**On the density, Fermi velocity, density of states near the Fermi level and mean nearest-neighbour distance of crystals of space group P4/mmm**

In this section we turn to 9 crystals of space group P4/mmm, whose density, Fermi velocity, density of states near the Fermi level and mean nearest-neighbour distance were calculated with PBEsol using VASP 6.6.1 and are set out in the table below.

\begin{tabular}{lrrrr}
\hline
crystal & density (g/cm³) & mean Fermi velocity (×10⁵ m/s) & DOS within 0.2 eV of the Fermi level (states/eV per atom) & mean nearest-neighbour distance (Å) \\
\hline
MnCo3 & 8.77 & 2.00 & 1.221 & 2.418 \\
ZnCo2Ni & 9.15 & 2.37 & 1.271 & 2.453 \\
Pt2SeS & 12.54 & 10.74 & 0.492 & 2.549 \\
NiIr3 & 19.98 & 4.07 & 1.123 & 2.606 \\
TiPd & 8.58 & 3.92 & 1.162 & 2.752 \\
Ti2AlGa & 5.17 & 3.53 & 0.793 & 2.771 \\
Sc2ZnSi & 4.33 & 2.93 & 0.682 & 2.834 \\
LaMnAg2 & 8.39 & 4.09 & 0.730 & 2.874 \\
AuSn & 12.40 & 12.02 & 0.438 & 3.017 \\
\hline
\end{tabular}

Of the crystals listed, AuSn has the largest mean nearest-neighbour distance, 3.017 Å, and MnCo3 the smallest, at 2.418 Å. Comparing the density of states near the Fermi level with the mean nearest-neighbour distance, one finds that a higher density of states near the Fermi level goes with a smaller mean nearest-neighbour distance in most of the table. The tendency does not hold everywhere. Compared with Pt2SeS, Ti2AlGa has the higher density of states near the Fermi level (0.793 states/eV per atom against 0.492 states/eV per atom) but a mean nearest-neighbour distance that is larger, 2.771 Å against 2.549 Å.